**Computed effective hole mass and band gap of selected crystals that contain indium**

Calculations with RPBE in SIESTA were carried out for 8 crystals that contain indium, and the resulting effective hole mass and band gap are collected below. Prior to these calculations, the structures had been relaxed with PBEsol. Unlike the other values, the mean atomic mass was not calculated but taken from the formula.

| crystal | structure | hole mass (mₑ) | mean atomic mass (u) | band gap (eV) |
|---|---|---|---|---|
| Al3InO6 | Cm | 2.9 | 29.2 | 3.2 |
| MgAlInO4 | R3m | 2.6 | 32.9 | 2.7 |
| Al2Ga3InN6 | Cm | 0.6 | 38.5 | 2.0 |
| Y2Sc2InN5 | R3m | 0.4 | 45.3 | 0.6 |
| Sc2InBN4 | Cm | 1.2 | 33.9 | 1.0 |
| ScGa3In2N6 | P3m1 | 0.5 | 47.3 | 0.9 |
| Sc5InN6 | C2/m | 0.4 | 35.3 | 0.4 |
| AlInAsP | Pm | 0.2 | 61.9 | 1.4 |

For Al3InO6, a band gap of 3.2 eV is obtained, the largest in the table. The smallest, 0.4 eV, is obtained for Sc5InN6. On the whole, the band gap is larger where the effective hole mass is larger, although the tendency is not strict. The tendency does not hold for ScGa3In2N6 compared with AlInAsP. With effective hole mass values of 0.5 mₑ and 0.2 mₑ, their band gaps are 0.9 eV and 1.4 eV, so the band gap of ScGa3In2N6 is smaller. Averaged over the 4 crystals that contain scandium, the band gap is 0.7 eV. For the remaining crystals the average is 2.3 eV.